We calculated the band gaps of 16 crystals with the wurtzite structure with TASK. The calculations were run in GPAW. The results are in the table. The structures used here come from an earlier relaxation with PBEsol. The mean atomic mass is not a calculated result. It follows from the formula.

```
crystal  mean atomic mass (u)  band gap (eV)
BN                      12.41            6.3
AlN                     20.49            5.8
AgCl                    71.66            2.8
CdS                     72.23            2.7
ZnTe                    96.49            2.7
BeSe                    43.99            4.5
AlP                     28.98            3.0
CdSe                    95.69            2.1
ZnSe                    72.18            3.0
GaAs                    72.32            1.6
ZnS                     48.72            4.0
GaP                     50.35            2.3
ZnO                     40.69            2.0
InN                     64.41            0.5
BeO                     12.51            9.9
GaN                     41.87            3.1
```

There is a trend in the table. Crystals with a higher mean atomic mass tend to have a smaller band gap. Compare ZnSe with ZnO. The mean atomic mass is higher for ZnSe (72.18 u) than for ZnO (40.69 u). But the band gap of ZnSe (3.0 eV) is larger than that of ZnO (2.0 eV). ZnTe and InN are also an exception. ZnTe has the higher mean atomic mass (96.49 u against 64.41 u), but its band gap is larger (2.7 eV against 0.5 eV). In the table, the band gap ranges from 0.5 eV for InN to 9.9 eV for BeO. So BeO has the largest band gap and InN the smallest band gap. We can follow one element down its group: ZnO 2.0 eV, ZnS 4.0 eV, ZnSe 3.0 eV, ZnTe 2.7 eV. The band gap does not follow a single direction.